This table collects calculated values of band gaps for 9 crystals of space group P4/mmm. The calculations used HSEsol as implemented in the unnamed code. A separate relaxation with PBEsol supplied the crystal structures. The mean atomic mass is not a result of the calculations. It follows directly from the formula.

```
crystal     band gap (eV)  mean atomic mass (u)
CaSn3Se2S2           0.00                 77.28
LaLu2YO6             2.87                 67.38
SrCa                 0.00                 63.85
YAlBi2O6             0.69                 62.98
Ru2SnPbO6            0.00                 62.40
Ba2ScSbO6            2.03                 53.74
Ba2AlSbO6            1.82                 51.94
CaTi2PbO6            3.25                 43.90
LaYSc2O6             3.93                 41.37
```

Where the band gap is larger, the mean atomic mass is usually lower. The tendency does not hold for LaLu2YO6 and Ru2SnPbO6. Although the band gap is larger for LaLu2YO6, at 2.87 eV compared with 0.00 eV, its mean atomic mass of 67.38 u is higher than the 62.40 u of Ru2SnPbO6. Of the crystals in the table, 3 contain yttrium. Their band gap averages 2.50 eV, against 1.18 eV for the others.